The following table gives calculated values for the Debye temperature and heat capacity at 300 K of 13 crystals that contain magnesium. The calculations were carried out in Quantum ESPRESSO with PBEsol. We should point out that the mean atomic mass is simply obtained from the formula and was not calculated.

<table>
<tr><th>crystal</th><th>structure</th><th>mean atomic mass (u)</th><th>elastic Debye temperature (K)</th><th>isobaric heat capacity at 300 K (J/(K·mol of atoms))</th></tr>
<tr><td>MgZnSeS</td><td>R3m</td><td>50.2</td><td>287.62</td><td>22.9</td></tr>
<tr><td>MgPdSb</td><td>half-Heusler</td><td>84.2</td><td>267.24</td><td>24.4</td></tr>
<tr><td>CaMgS2</td><td>P4/mmm</td><td>32.1</td><td>503.00</td><td>23.6</td></tr>
<tr><td>MgTi3B8</td><td>P6/mmm</td><td>21.2</td><td>1205.67</td><td>14.9</td></tr>
<tr><td>BaMg2As2</td><td>P-3m1</td><td>67.2</td><td>317.57</td><td>23.9</td></tr>
<tr><td>MgZnO2</td><td>R-3m</td><td>30.4</td><td>625.79</td><td>20.5</td></tr>
<tr><td>Mg3PbS4</td><td>Pm-3m</td><td>51.0</td><td>387.94</td><td>24.4</td></tr>
<tr><td>MgAu</td><td>CsCl type</td><td>110.6</td><td>228.83</td><td>24.7</td></tr>
<tr><td>Y3MgTl2</td><td>P-3m1</td><td>116.6</td><td>222.87</td><td>25.2</td></tr>
<tr><td>MgTl</td><td>CsCl type</td><td>114.3</td><td>101.49</td><td>25.8</td></tr>
<tr><td>Mg2Ge</td><td>antifluorite</td><td>40.4</td><td>434.25</td><td>23.6</td></tr>
<tr><td>MgSiS3</td><td>R-3</td><td>29.7</td><td>510.03</td><td>21.7</td></tr>
<tr><td>MgAg</td><td>CsCl type</td><td>66.1</td><td>289.58</td><td>24.7</td></tr>
</table>

Among these crystals, the heat capacity at 300 K is highest for MgTl and lowest for MgTi3B8, with values of 25.8 J/(K·mol of atoms) and 14.9 J/(K·mol of atoms) respectively. There is a general tendency for the heat capacity at 300 K to be higher where the mean atomic mass is higher. Not every crystal fits this picture. For MgPdSb the mean atomic mass is 84.2 u, which is higher than the 66.1 u of MgAg, but for MgAg the heat capacity at 300 K is 24.7 J/(K·mol of atoms), and that of MgPdSb, 24.4 J/(K·mol of atoms), is lower.